## Calculated elastic constant C44, volume per atom and minimum optical phonon frequency of crystals of space group Fm-3m

The table lists the elastic constant C44, volume per atom and minimum optical phonon frequency of 13 crystals of space group Fm-3m. All values were calculated with MACE-MPA-0 in MACE.

| crystal | C44 (GPa) | volume per atom (Å³) | min. optical phonon at Γ (cm⁻¹) |
|---|---|---|---|
| Ba2ScNbSe6 | 10.07 | 28.1 | -63 |
| Ba2NbBiO6 | 28.87 | 16.6 | -133 |
| Sc6Ga2O | 58.45 | 18.8 | 45 |
| Sr2TiPbO6 | 59.51 | 13.9 | -167 |
| FeAg3 | 61.96 | 16.8 | 110 |
| KYHf2O6 | 67.47 | 13.8 | -289 |
| K2NbBiO6 | 69.27 | 14.4 | 86 |
| CaLaAl2O6 | 76.66 | 10.9 | -82 |
| CaTi2SnO6 | 90.49 | 12.1 | -182 |
| K2TaVO6 | 96.84 | 12.3 | -221 |
| FeCu3 | 103.83 | 12.1 | 155 |
| MnCd2SiO6 | 112.15 | 10.2 | -280 |
| LaYAl2O6 | 141.82 | 10.7 | -225 |

Of all the crystals, LaYAl2O6 has the highest elastic constant C44. It is 141.82 GPa. At the other end stands Ba2ScNbSe6, with 10.07 GPa. There is a trend. A higher elastic constant C44 tends to go with a smaller volume per atom. The trend fails for K2TaVO6 and CaLaAl2O6. Their elastic constant C44 values are 96.84 GPa and 76.66 GPa. Their volume per atom values are 12.3 Å³ and 10.9 Å³. The volume per atom of K2TaVO6 is larger, although its elastic constant C44 is higher. Split the table in two. The 3 crystals that contain niobium have a mean elastic constant C44 of 36.07 GPa. The rest have 86.92 GPa. Negative entries in the phonon table are not negative frequencies. They stand for imaginary frequencies. An imaginary frequency shows that the structure is not stable in this form. These calculations do not show whether all of these crystals can be made. Some exist only on paper.